Here you find 18 films that contain gold with their mean nearest-neighbour distance and density of states near the Fermi level, all calculated with PBEsol using VASP.

```
crystal            crystal structure                     film  mean nearest-neighbour distance (Å)  DOS within 0.2 eV of the Fermi level (states/eV per atom)
ZrAgAu(110)                        –  10 Å, Ag at the surface                               2.8646                                                        0.7
Ni2AuBi(110)                 Heusler                    8.9 Å                               2.6124                                                        0.8
CuAuTe(010)                     Cmcm                   13.3 Å                               2.5574                                                        0.3
Mg3Au(0001)                 P6_3/mmc                    4.2 Å                               2.7492                                                        0.4
CdAu(11-20)                     R-3m                    9.0 Å                               2.7880                                                        0.3
MgAg2Au3(11-20)                    –   9 Å, Mg at the surface                               2.7784                                                        0.3
InNi2AuBi(11-20)                P3m1                    8.7 Å                               2.5912                                                        0.5
AuPd3Pt2(101)                      –  14 Å, Au at the surface                               2.7353                                                        1.7
Au2SnTe3(100)                   Imm2                    6.8 Å                               2.6864                                                        0.3
Y3Mg3Tl2Au(10-10)                  –  13 Å, Au at the surface                               2.8639                                                        0.5
AuO2(001)                   I4_1/amd                    7.1 Å                               2.0861                                                        1.1
AlAgAu(11-20)                    R3m                    7.4 Å                               2.5869                                                        0.3
LaAu2(110)                         –   8 Å, Au at the surface                               2.8447                                                        0.8
Au2Ge3Sn(311)                      –   8 Å, Sn at the surface                               2.6132                                                        0.4
AuPt2(111)                         –   7 Å, Pt at the surface                               2.8018                                                        1.6
CoAuSb4(110)                    P2/m                    6.3 Å                               2.4845                                                        0.5
AuPd2(111)                         –  13 Å, Au at the surface                               2.7396                                                        1.3
Au8Pt(001)                    I4/mmm                    4.1 Å                               2.7840                                                        0.3
```

The largest mean nearest-neighbour distance in the table belongs to ZrAgAu(110) (2.8646 Å), the smallest to AuO2(001) (2.0861 Å). Mean nearest-neighbour distance does not follow density of states near the Fermi level here in any way I can make out.